Results for crystals that contain silicon: longitudinal speed of sound, Young's modulus, transverse speed of sound and bulk modulus

Calculations with rigid-ion Morse in LAMMPS 22 Jul 2025 yield the longitudinal speed of sound, Young's modulus, transverse speed of sound and bulk modulus of 11 crystals that contain silicon, which the table collects.

<table>
<tr><th>crystal</th><th>structure</th><th>longitudinal speed of sound (km/s)</th><th>Young's modulus (GPa)</th><th>transverse speed of sound (km/s)</th><th>bulk modulus (GPa)</th></tr>
<tr><td>Zr2TiSiO8</td><td>Cmm2</td><td>9.439</td><td>336.1</td><td>5.208</td><td>256</td></tr>
<tr><td>SiGe2SnO8</td><td>Cmmm</td><td>8.819</td><td>376.8</td><td>5.001</td><td>265</td></tr>
<tr><td>Mg2TiSiO6</td><td>R-3</td><td>8.780</td><td>204.9</td><td>4.598</td><td>181</td></tr>
<tr><td>MgSiO3</td><td>C2/m</td><td>8.778</td><td>205.2</td><td>4.973</td><td>145</td></tr>
<tr><td>ZnSiO3</td><td>Pnma</td><td>8.525</td><td>302.7</td><td>4.621</td><td>243</td></tr>
<tr><td>ZrSi2O6</td><td>C2/c</td><td>7.892</td><td>178.9</td><td>4.455</td><td>128</td></tr>
<tr><td>Mg2SiGeO6</td><td>Cm</td><td>7.726</td><td>181.2</td><td>4.316</td><td>133</td></tr>
<tr><td>TiNi4SiO8</td><td>F-43m</td><td>7.579</td><td>227.4</td><td>4.129</td><td>180</td></tr>
<tr><td>TiZnNi3SiO8</td><td>R3m</td><td>7.478</td><td>224.6</td><td>4.067</td><td>178</td></tr>
<tr><td>MgZnSiO4</td><td>I2_12_12_1</td><td>6.942</td><td>104.6</td><td>3.190</td><td>130</td></tr>
<tr><td>Zn4SiSnO8</td><td>I-4</td><td>5.668</td><td>91.0</td><td>2.537</td><td>121</td></tr>
</table>

No crystal here exceeds Zr2TiSiO8 in transverse speed of sound, and none falls below Zn4SiSnO8. As a tendency, the longitudinal speed of sound is higher in those crystals whose transverse speed of sound is higher. MgSiO3 and Mg2TiSiO6 depart from this pattern. The transverse speed of sound is higher for MgSiO3 (4.973 km/s) than for Mg2TiSiO6 (4.598 km/s), yet the longitudinal speed of sound of MgSiO3, at 8.778 km/s, is lower than the 8.780 km/s found for Mg2TiSiO6. A mean transverse speed of sound of 3.604 km/s is found for the 4 crystals that contain zinc, compared with 4.669 km/s for the rest.